A table of maximum atomic spin moment and density of states near the Fermi level for crystals that contain nitrogen

We start with a table of 8 crystals that contain nitrogen. Its columns show the maximum atomic spin moment and density of states near the Fermi level, each calculated with FLEUR MaX-R8.1 at the PBEsol level. A separate method, LDA, was used to relax the crystal structures before these calculations were run.

| crystal | max. spin moment of an atom (μB) | DOS within 0.2 eV of the Fermi level (states/eV per atom) |
|---|---|---|
| Mn6ZnAuN2 (P4/mmm) | 2.79 | 0.747 |
| NaMn6ZnN2 (P4/mmm) | 2.54 | 0.823 |
| GdN (rock salt) | 6.91 | 0.069 |
| Fe4N (Pm-3m) | 2.82 | 1.013 |
| Mn6ZnAgN2 (P4/mmm) | 2.73 | 0.805 |
| Mn6ZnInN2 (P4/mmm) | 1.20 | 0.803 |
| MnMoN2 (P6_3/mmc) | 2.03 | 0.441 |
| Mn6ZnCuN2 (P4/mmm) | 1.29 | 0.969 |

For these crystals, the maximum atomic spin moment and the density of states near the Fermi level do not appear to be related in any clear way. Of the crystals in the table, Fe4N has the highest density of states near the Fermi level, at 1.013 states/eV per atom, and GdN has the lowest, at 0.069 states/eV per atom. For Mn6ZnCuN2 0.969 states/eV per atom, Mn6ZnAgN2 0.805 states/eV per atom, Mn6ZnAuN2 0.747 states/eV per atom, where a single element moves down its group, the density of states near the Fermi level falls steadily from one crystal to the next. Splitting the table in two is useful here: the 5 crystals that contain zinc average 0.829 states/eV per atom in density of states near the Fermi level, and the others average 0.508 states/eV per atom.

It is worth remembering that not all of these crystals need to be makeable, and calculations of this kind cannot tell us which are. Some exist only on paper.